What follows is a table of c-axis Drude plasma energy and lattice parameter c for 9 crystals of the NiAs type, computed with VASP 6.6.1 at the PBE level. The mean atomic mass is included for reference and comes from the formula, not from the calculations.

| crystal | mean atomic mass (u) | c-axis Drude plasma energy (eV) | c (Å) |
|---|---|---|---|
| CoAs | 67 | 5.0 | 5.0240 |
| MnPd | 81 | 6.0 | 8.5483 |
| MnSb | 88 | 4.5 | 5.6004 |
| FeSb | 89 | 4.1 | 5.0097 |
| PdSb | 114 | 6.5 | 5.6896 |
| CoIr | 126 | 5.8 | 8.3895 |
| NiBi | 134 | 5.6 | 5.2611 |
| RhBi | 156 | 5.4 | 5.7199 |
| PdBi | 158 | 6.3 | 5.7408 |

Across the table, crystals with a larger lattice parameter c tend to have a higher c-axis Drude plasma energy as well, although the trend is not strict. An example that runs the other way is CoIr, whose lattice parameter c of 8.3895 Å is larger than the 5.6896 Å of PdSb, while its c-axis Drude plasma energy, 5.8 eV, is lower than the 6.5 eV found for PdSb. The lattice parameter c hardly separates MnSb (5.6004 Å) from PdSb (5.6896 Å), while the c-axis Drude plasma energy does: 4.5 eV against 6.5 eV. Splitting the table into the 3 crystals that contain palladium and all others gives mean c-axis Drude plasma energies of 6.3 eV and 5.1 eV, respectively.